**Crystals that contain tellurium: minimum direct gaps**

Below you will find 16 crystals that contain tellurium, together with their minimum direct gaps. These numbers were calculated using GPAW 26.7.0 with local orbitals and PBEsol. Only the mean atomic mass column was not calculated in this way: it is taken from the formula.

| crystal | mean atomic mass (u) | minimum direct gap (eV) |
|---|---|---|
| SnTeO4 (Cmmm) | 52 | 1.67 |
| Li3NbTe2S2 (Cmm2) | 54 | 1.17 |
| CdPbTe2O6 (Pm) | 67 | 1.79 |
| BeTe (zinc blende) | 68 | 3.73 |
| NaAsTeSe (P3m1) | 76 | 0.68 |
| Na2HgSiTeSe3 (Cm) | 80 | 0.93 |
| CuBTe2 (I-42d) | 82 | 1.39 |
| Cd2TeS (P-4m2) | 96 | 0.47 |
| NaInTe2 (I4/mcm) | 98 | 0.69 |
| GeTe (R3m) | 100 | 0.52 |
| MgPbTeSe (P3m1) | 110 | 1.42 |
| GeSnTe2 (Cm) | 112 | 0.24 |
| MgZnHgTe3 (P3m1) | 112 | 0.43 |
| CuBiTe2 (Pnma) | 132 | 0.62 |
| Pb4Te2SeS (Cm) | 149 | 0.96 |
| Pb6Te3Se2S (C2/m) | 151 | 0.46 |

The mean atomic mass and the minimum direct gap tend to move in opposite directions in this table, although not without exception. Not every pair follows this. The minimum direct gap of MgPbTeSe (1.42 eV) is larger than that of NaAsTeSe (0.68 eV), even though MgPbTeSe has a higher mean atomic mass, 110 u against 76 u.